This table covers 17 crystals that contain titanium. Its columns show the minimum optical phonon frequency, maximum zone-centre phonon frequency without LO shift and mean nearest-neighbour distance. Each value is the result of a calculation with MACE-MPA-0, done in MACE.

```
crystal     structure  min. optical phonon at Γ (cm⁻¹)  max. phonon at Γ, no LO shift (cm⁻¹)  mean nearest-neighbour distance (Å)
TiNb2Ru3        P-3m1                            79.71                                   201                               2.7041
HfTiNb2Si8       Amm2                           103.95                                   405                               2.5234
Ti3Al4W9           C2                            66.90                                   322                               2.5613
TiSnAs2Se2       Imm2                            14.90                                   243                               2.6016
Zr2TiSnO8       I-42m                            90.28                                   706                               2.0069
ZrTiW2N2         Amm2                           −36.18                                   454                               2.0953
Hf4TiCN4          R3m                            70.60                                   524                               2.2376
TiRuMo2N4        P3m1                            84.66                                   573                               2.1297
Ti2SnPbO6        P4mm                            70.50                                   801                               1.9813
Ti2Co3Si4       P-3m1                            98.33                                   360                               2.3247
La2TiVO6       P4/mmm                           −74.90                                   672                               2.1234
TiNbAl2          Pmmm                            99.54                                   305                               2.7770
Ti7PdSi8           Pm                            61.55                                   391                               2.4611
Ti2NiMo        P4/mmm                           120.66                                   277                               2.6811
Ba3Ti2SnO9       Pmm2                          −198.93                                   673                               2.1338
Ti5Si3Ge2        P2/m                           −88.05                                   347                               2.6982
TiNiSiGe           Pm                            71.67                                   312                               2.4195
```

The mean nearest-neighbour distance ranges from 1.9813 Å for Ti2SnPbO6 up to 2.7770 Å for TiNbAl2. In most cases, the crystal with the higher maximum zone-centre phonon frequency without LO shift has the smaller mean nearest-neighbour distance. Ba3Ti2SnO9 and ZrTiW2N2 go against the trend. The maximum zone-centre phonon frequency without LO shift is 673 cm⁻¹ for Ba3Ti2SnO9 and 454 cm⁻¹ for ZrTiW2N2. But the mean nearest-neighbour distance is 2.1338 Å for Ba3Ti2SnO9 and 2.0953 Å for ZrTiW2N2, so it is larger for Ba3Ti2SnO9. In the table, a negative phonon frequency stands for an imaginary one. An imaginary frequency means the structure is not stable in this form.